## Point defects in crystals that contain germanium and their computed outward shift of the neighbours and maximum shift of a host atom

Calculations with PBE in VASP supply the outward shift of the neighbours and maximum shift of a host atom of 8 point defects in crystals that contain germanium, and the table collects the results.

```
crystal,crystal structure,defect,mean outward shift of neighbours (Å),max. shift of a host atom (Å)
SiGe9,R3m,"Ge vacancy (site 6 of 9), cell of 29 atoms",-0.3,0.33
La3AgGeS7,P6_3,"La vacancy, cell of 23 atoms",0.0,1.22
MoSiGe,I4mm,"Ge-on-Si antisite, cell of 27 atoms",0.0,0.03
Si4GeSnN8,Pm,"N vacancy (site 7 of 8), cell of 27 atoms",0.0,0.19
SiGe5,P3m1,"Ge-on-Si antisite, cell of 24 atoms",0.0,0.05
Si5Ge2C3,R3m,"Ge-on-Si antisite (site 5 of 5), cell of 30 atoms",0.1,0.09
MnCo2Ge,Heusler,"Ge-on-Co antisite, cell of 32 atoms",0.1,0.14
SnGeSiC,P-4m2,"Si vacancy, cell of 31 atoms",0.1,1.86
```

Comparing the outward shift of the neighbours with the maximum shift of a host atom across the table, we find no consistent pattern connecting them.